The rows hold 9 crystals with the rock-salt structure. Their maximum zone-centre phonon frequency without LO shift, density and volume per atom are calculated values, obtained with PET-MAD-S 1.6 in UPET. The mean atomic mass is not a calculated result. It follows from the formula.

| crystal | mean atomic mass (u) | max. phonon at Γ, no LO shift (cm⁻¹) | density (g/cm³) | volume per atom (Å³) |
|---|---|---|---|---|
| ZrN | 52.62 | 475.69 | 7.2 | 12.16 |
| InN | 64.41 | 285.29 | 8.5 | 12.59 |
| ScSe | 61.96 | 249.40 | 5.1 | 20.28 |
| ScTe | 86.28 | 203.71 | 5.6 | 25.40 |
| AgF | 63.43 | 201.62 | 7.1 | 14.92 |
| YBi | 148.94 | 132.84 | 7.8 | 31.62 |
| GaP | 50.35 | 131.81 | 5.0 | 16.69 |
| HgS | 116.33 | 124.86 | 9.1 | 21.23 |
| GaBi | 139.35 | 96.69 | 8.9 | 26.08 |

Crystals with a larger volume per atom tend to have a higher mean atomic mass. One exception is ScSe. Its volume per atom is larger than that of InN, 20.28 Å³ against 12.59 Å³. Yet its mean atomic mass is lower, 61.96 u against 64.41 u.